Calculated density, formation energy and volume per atom of crystals that contain tungsten

Using VASP at the PBE level, we have calculated the density, formation energy and volume per atom of 8 crystals that contain tungsten. The results are collected in the table below.

\begin{tabular}{lrrrr}
\hline
crystal & structure & density (g/cm³) & formation energy (eV/atom) & volume per atom (Å³) \\
\hline
TiVW2N2 & C222\_1 & 11.73 & -0.6306 & 11.667 \\
HfWCN & P3m1 & 14.26 & -0.6119 & 11.307 \\
ZrWN2 & P6\_3/mmc & 11.14 & -0.7457 & 11.296 \\
WMo7 & P2/m & 11.20 & -0.0023 & 15.857 \\
WN & wurtzite & 13.87 & -0.0750 & 11.847 \\
WPb3S6 & Fm-3m & 6.29 & -0.0749 & 26.355 \\
AlW2Mo & Imm2 & 12.96 & -0.0014 & 15.720 \\
TaVW2 & P2/m & 15.60 & -0.0535 & 15.960 \\
\hline
\end{tabular}

On the whole, the data show a positive tendency, with a larger volume per atom mostly found alongside a higher formation energy. AlW2Mo and WPb3S6 run counter to this tendency. The formation energy of AlW2Mo (-0.0014 eV/atom) exceeds that of WPb3S6 (-0.0749 eV/atom), whereas the volume per atom of AlW2Mo (15.720 Å³) is smaller than that of WPb3S6 (26.355 Å³). Across the table, the volume per atom spans from 11.296 Å³ in ZrWN2 up to 26.355 Å³ in WPb3S6.

PBE is known to overestimate volumes slightly, which results in densities marginally below experimental values.